# Volume per atom, minimum direct gap and density across crystals of space group P6_3/mmc

Here 17 crystals of space group P6_3/mmc appear with their volume per atom, minimum direct gap and density, each computed with PBEsol using Quantum ESPRESSO 7.5.

```
crystal    volume per atom (Å³)  minimum direct gap (eV)  density (g/cm³)
CaIn2P2                   24.13                      0.6            4.566
RhAgO2                    12.55                      0.6            8.029
NaTaO2                    10.83                      1.4            9.047
NaGaO2                    12.36                      1.4            4.190
CrBeN2                     7.01                      1.6            5.275
Zn2AlInO5                 11.35                      1.6            5.733
Cs3AuS                    48.49                      1.8            4.299
Cs3AuSe                   52.45                      1.9            4.272
ScAuO2                    13.55                      1.9            8.391
Cs3AuTe                   60.14                      2.0            3.994
BaO                       24.46                      2.2            5.205
CsO                       24.24                      2.3            5.101
MgBr2                     31.04                      2.6            3.283
SrO                       19.86                      2.6            4.332
LiH                        9.16                      2.8            0.720
MgCl2                     25.58                      3.8            2.060
MgF2                      13.09                      5.7            2.635
```

The density and the minimum direct gap largely move in opposite directions. ScAuO2 and CaIn2P2 go against this tendency: ScAuO2 has the higher density (8.391 g/cm³ against 4.566 g/cm³), yet its minimum direct gap is larger (1.9 eV against 0.6 eV). The mean minimum direct gap is 4.0 eV for the 3 crystals that contain magnesium and 1.8 eV for all others.